A table of maximum zone-centre phonon frequency without LO shift and minimum optical phonon frequency for crystals that contain carbon

The table lists the maximum zone-centre phonon frequency without LO shift and minimum optical phonon frequency of 10 crystals that contain carbon, which I calculated with r2SCAN in the unnamed plane-wave code.

```
crystal     structure  max. phonon at Γ, no LO shift (cm⁻¹)  min. optical phonon at Γ (cm⁻¹)
K4GeCS6         P-62m                                   886                            20.75
TiTaNb2C4        P2/m                                   716                           119.68
Ag2CO3         P2_1/m                                  1515                            16.80
MoC          P6_3/mmc                                   699                           147.38
HfTiCN           P3m1                                   725                           193.00
Zr2BC           P-3m1                                   528                           209.08
LiIn2TlC2       P-6m2                                  1410                            22.34
TaSi3Ge2C2       P3m1                                   764                            51.16
NbVCN            P3m1                                   689                           204.37
Si2SnCO8         Cmmm                                   973                          -544.88
```

The highest maximum zone-centre phonon frequency without LO shift I found is that of Ag2CO3 (1515 cm⁻¹). The lowest maximum zone-centre phonon frequency without LO shift is that of Zr2BC (528 cm⁻¹). Most crystals with a higher maximum zone-centre phonon frequency without LO shift have a lower minimum optical phonon frequency. An exception to this tendency: Ag2CO3 has a maximum zone-centre phonon frequency without LO shift of 1515 cm⁻¹, above the 973 cm⁻¹ of Si2SnCO8, but its minimum optical phonon frequency (16.80 cm⁻¹) is higher than that of Si2SnCO8 (-544.88 cm⁻¹). Negative entries in the phonon table mark imaginary frequencies. They show that the structure is not stable in this form.